**Calculated effective electron mass, minimum direct gap and mean nearest-neighbour distance for crystals of space group I-42d**

The table below lists the effective electron mass, minimum direct gap and mean nearest-neighbour distance of 6 crystals of space group I-42d, all calculated with LDA in Quantum ESPRESSO.

```
crystal  electron mass (mₑ)  minimum direct gap (eV)  mean nearest-neighbour distance (Å)
CO2                    0.87                    8.009                               1.3841
SiO2                   0.55                    5.794                               1.6094
NaPN2                  0.84                    4.811                               1.8184
GeO2                   0.47                    4.104                               1.7421
CuPN2                  0.43                    2.095                               1.7439
LiGaTe2                0.45                    1.779                               2.6185
```

There is a tendency here: where the effective electron mass is larger, the minimum direct gap is mostly larger as well. NaPN2 does not fit this tendency: its effective electron mass is larger than that of SiO2 (0.84 mₑ against 0.55 mₑ), yet its minimum direct gap is smaller (4.811 eV against 5.794 eV). The effective electron mass spans from 0.43 mₑ for CuPN2 up to 0.87 mₑ for CO2. The series CO2 0.87 mₑ, SiO2 0.55 mₑ, GeO2 0.47 mₑ replaces one element by the next one down its group, and the effective electron mass drops at every step.